## Calculated densities of states at the Fermi level of crystals of three elements

This table brings together 7 crystals of three elements and reports their densities of states at the Fermi level, which we compute with LAK in VASP. All calculations start from structures that PBE had already relaxed. We derive the mean atomic mass from the formula rather than from the calculations.

| crystal | structure | DOS at the Fermi level (states/eV per atom) | mean atomic mass (u) |
|---|---|---|---|
| NaEuTl2 | P4/mmm | 0.6 | 145.9 |
| NiIrSi2 | Pmn2_1 | 0.1 | 76.8 |
| NiRe2Sn | Ama2 | 0.6 | 137.5 |
| Mn2NiSn | Ama2 | 0.8 | 71.8 |
| AgHgPd2 | C2/m | 0.5 | 130.3 |
| CoIrSi2 | Pmn2_1 | 0.3 | 76.8 |
| NaEuCd2 | P4/mmm | 0.6 | 99.9 |

The density of states at the Fermi level ranges from 0.1 states/eV per atom for NiIrSi2 to 0.8 states/eV per atom for Mn2NiSn. We find no clear connection between the mean atomic mass and the density of states at the Fermi level among these crystals.